We calculated the mean nearest-neighbour distance, elastic constant C12, elastic constant C11 and transverse speed of sound of 6 crystals with the bcc structure with r2SCAN. The runs were done in GPAW. The table below collects the results.

```
crystal,mean nearest-neighbour distance (Å),C12 (GPa),C11 (GPa),transverse speed of sound (km/s)
W,2.7479,196.8,543,2.89
Mo,2.7317,162.7,483,3.51
Fe,2.4895,152.2,221,2.98
Ti,2.8193,83.6,140,1.66
Tl,3.3798,31.0,37,0.69
Ba,4.3965,6.4,13,1.32
```

- We observe an inverse trend between the transverse speed of sound and the mean nearest-neighbour distance. Exceptions may occur.
- Mo and Fe run against this trend. Mo has the higher transverse speed of sound (3.51 km/s against 2.98 km/s). Yet its mean nearest-neighbour distance is larger (2.7317 Å against 2.4895 Å).
- The mean nearest-neighbour distance reaches its maximum of 4.3965 Å for Ba. Its minimum, 2.4895 Å, belongs to Fe.